The table below gives density and Fermi velocity for 17 crystals of two elements, calculated with revPBE using Quantum ESPRESSO.

```
crystal   structure  density (g/cm³)  mean Fermi velocity (×10⁵ m/s)
NiSi2      fluorite             4.66                           6.982
NiS       NiAs type             5.53                           3.184
Zr3Si    Cu3Au type             6.17                           3.393
NbC2         P6/mmm             7.06                           7.800
Nb2C      CdI2 type             7.67                           2.977
TiRh           R-3m             7.98                           4.408
In2Tl        P6/mmm             8.01                           9.729
TiRh        WC type             8.02                           2.460
NbN       rock salt             8.16                           8.065
InBi      NiAs type             8.31                           7.656
InBi         P4/nmm             8.48                           6.402
TlBi2        P6/mmm            10.32                           9.985
NiBi      NiAs type            10.96                           5.752
Fe3Pt    Cu3Au type            11.30                           3.074
WP          WC type            12.08                           6.507
Ni3Pt    Cu3Au type            12.40                           2.538
WN          WC type            15.73                           6.882
```

We see no clear connection between the Fermi velocity and the density of these crystals. NiSi2 (6.982 ×10⁵ m/s) and WN (6.882 ×10⁵ m/s) are close in Fermi velocity, but their densities differ clearly, at 4.66 g/cm³ and 15.73 g/cm³. The highest density here is that of WN, 15.73 g/cm³, and the lowest is that of NiSi2, 4.66 g/cm³.